**Computed surface energy and mean nearest-neighbour distance for films with (10-10) faces that contain carbon**

We ran SevenNet-l3i5 in SevenNet on 16 films with (10-10) faces that contain carbon. What came out is the surface energy and mean nearest-neighbour distance you see in the table.

```
crystal	crystal structure	film	surface energy (J/m²)	mean nearest-neighbour distance (Å)
Ti4Al2CN(10-10)	P-3m1	13.0 Å	2.0	2.249
Hf2TaC3(10-10)	P-3m1	11.1 Å	3.4	2.182
Nb2CN(10-10)	P-3m1	7.8 Å	2.1	2.173
ZrHf2CN2(10-10)	P-3m1	8.4 Å	2.6	2.161
ScNbC2(10-10)	R-3m	3.7 Å	2.4	2.154
HfTaC2(10-10)	R-3m	4.6 Å	3.6	2.102
Sc2CO(10-10)	R-3m	5.6 Å	2.4	2.088
HfTi2CN2(10-10)	P-3m1	10.7 Å	2.5	2.073
TiVC2(10-10)	R-3m	3.5 Å	2.6	2.028
Al6SeC3S2(10-10)	P31m	10.4 Å	0.9	2.015
Cr2C(10-10)	P-3m1	12.1 Å	2.9	1.949
Ti3CN2(10-10)	P-3m1	5.2 Å	2.8	1.943
NbSiC2(10-10)	P6_3mc	5.5 Å	1.8	1.917
Si5SnC6(10-10)	P31m	4.8 Å	2.4	1.836
CsC8(10-10)	P6/mmm	4.3 Å	2.1	1.497
LiC6(10-10)	P6/mmm	3.7 Å	3.1	1.468
```

Which crystal has the highest surface energy? That's HfTaC2(10-10), at 3.6 J/m². The lowest belongs to Al6SeC3S2(10-10), at 0.9 J/m². The mean nearest-neighbour distance doesn't tell you much about the surface energy here. They aren't related in any clear way.